### Table of mean nearest-neighbour distance, formation energy, minimum direct gap and effective hole mass, crystals that contain zinc

Below are 7 crystals that contain zinc with their mean nearest-neighbour distance, formation energy, minimum direct gap and effective hole mass. Each value was computed in GPAW 26.7.0 at the r2SCAN level.

| crystal | structure | mean nearest-neighbour distance (Å) | formation energy (eV/atom) | minimum direct gap (eV) | hole mass (mₑ) |
|---|---|---|---|---|---|
| ZnCd2HgS4 | P3m1 | 2.466 | -0.697 | 1.1 | 0.4 |
| ZnPbSeS | Pmm2 | 2.518 | -0.584 | 1.8 | 0.5 |
| MgZn3O4 | Amm2 | 1.940 | -1.909 | 1.8 | 0.7 |
| ZnSe | wurtzite | 2.446 | -0.850 | 2.0 | 0.3 |
| Zn2Al3InO8 | R-3m | 1.947 | -2.538 | 3.6 | 1.8 |
| MgZn2Se3 | Imm2 | 2.467 | -1.047 | 2.3 | 0.4 |
| ZnSiSbAs | I2_12_12_1 | 2.465 | -0.124 | 0.7 | 0.1 |

- In most cases, where the formation energy is higher, the minimum direct gap is smaller.
- Not all pairs follow the trend. ZnSe has a higher formation energy than MgZn3O4 (-0.850 eV/atom vs. -1.909 eV/atom). Its minimum direct gap is larger, though: 2.0 eV vs. 1.8 eV.
- Top of the range in minimum direct gap: Zn2Al3InO8, 3.6 eV. Bottom: ZnSiSbAs, 0.7 eV.